**Calculated outward shift of the neighbours and maximum shift of a host atom for point defects in crystals that contain mercury**

Calculated with r2SCAN in VASP 6.6.1: outward shift of the neighbours and maximum shift of a host atom for 10 point defects in crystals that contain mercury.

```
crystal       crystal structure                                               defect  mean outward shift of neighbours (Å)  max. shift of a host atom (Å)
Be2Hg5Te7                   R3m           Hg vacancy (site 4 of 5), cell of 41 atoms                                  -0.3                           0.36
Hg2SeS                     P3m1  Hg vacancy (next to 1 S and 3 Se), cell of 35 atoms                                  -0.3                           0.30
CdHg2Se3                   P3m1           Hg vacancy (site 1 of 2), cell of 23 atoms                                  -0.2                           0.22
Mg5Hg3                 P6_3/mcm           Mg vacancy (5-fold site), cell of 31 atoms                                  -0.1                           0.20
Hg6Te3Se2S                 P3m1     S-on-Se antisite (site 2 of 2), cell of 36 atoms                                  -0.1                           0.11
Cd5HgSeS5                  P3m1           Cd vacancy (site 1 of 5), cell of 35 atoms                                  -0.1                           0.18
YHg                   CsCl type                         Hg vacancy, cell of 31 atoms                                   0.0                           0.07
Ag5HgSbO6                 P-31c           Ag vacancy (3-fold site), cell of 25 atoms                                   0.0                           0.32
Mg4ZnHgSe2S4                 Cm           Mg vacancy (site 3 of 4), cell of 23 atoms                                   0.3                           0.84
Hg3Te2S                    P3m1           Te vacancy (site 1 of 2), cell of 23 atoms                                   0.6                           0.70
```

Between maximum shift of a host atom and outward shift of the neighbours the table shows no evident link.